# Calculated net spin moment per atom and mean nearest-neighbour distance of crystals that contain bromine

We report here the net spin moment per atom and mean nearest-neighbour distance of 8 crystals that contain bromine, each calculated with PBE+D3(BJ) in VASP 6.6.1.

```
crystal      structure  net moment per atom (μB)  mean nearest-neighbour distance (Å)
GdYBr6              C2                      0.88                                2.799
TiBr3         P6_3/mcm                      0.07                                2.559
Ti2Br3Cl3           Cm                      0.25                                2.446
V2BrClO2          Pmm2                      0.67                                2.108
Sr3Fe2Br2O5     I4/mmm                      0.65                                2.306
Ni2PBr2Cl         Pmm2                      0.21                                2.341
CrBr2             C2/m                      1.33                                2.528
Ti2Br3Cl3           Pm                      0.04                                2.458
```

The mean nearest-neighbour distance and the net spin moment per atom do not appear to be related in any systematic way here.